## Bulk modulus, longitudinal speed of sound and shear modulus, crystals of space group Imm2

Bulk modulus, longitudinal speed of sound and shear modulus were calculated for 12 crystals of space group Imm2 with SevenNet-0 in SevenNet 0.13.0 and are collected below.

| crystal | bulk modulus (GPa) | longitudinal speed of sound (km/s) | shear modulus (GPa) |
|---|---|---|---|
| GaInCu2O4 | 138 | 5.531 | 35.72 |
| AlGaAuSb3 | 48 | 3.145 | 8.38 |
| AlGa3InN5 | 169 | 6.975 | 80.73 |
| Nb2PbS | 138 | 4.349 | 25.60 |
| Al2In3As5 | 50 | 4.088 | 22.15 |
| MgCo2O3 | 108 | 5.821 | 28.04 |
| Ta3Nb3As2P4 | 171 | 5.287 | 61.20 |
| CsRbPdIBr5 | 9 | 1.732 | 2.53 |
| HfAu7Pt | 138 | 2.928 | 11.86 |
| ZrHf3N4 | 266 | 5.850 | 107.88 |
| NbCrMoN3 | 258 | 6.558 | 52.31 |
| Nb2SiS | 116 | 5.368 | 46.85 |

- Crystals with a higher shear modulus mostly have a higher bulk modulus as well.
- Counterexample: shear modulus of MgCo2O3 is higher than that of HfAu7Pt (28.04 GPa, 11.86 GPa), yet the bulk modulus of MgCo2O3 is lower (108 GPa, 138 GPa).
- Range of bulk modulus: from 9 GPa for CsRbPdIBr5 to 266 GPa for ZrHf3N4.
- 3 crystals contain nitrogen. Their mean bulk modulus is 231 GPa, against 102 GPa for the rest.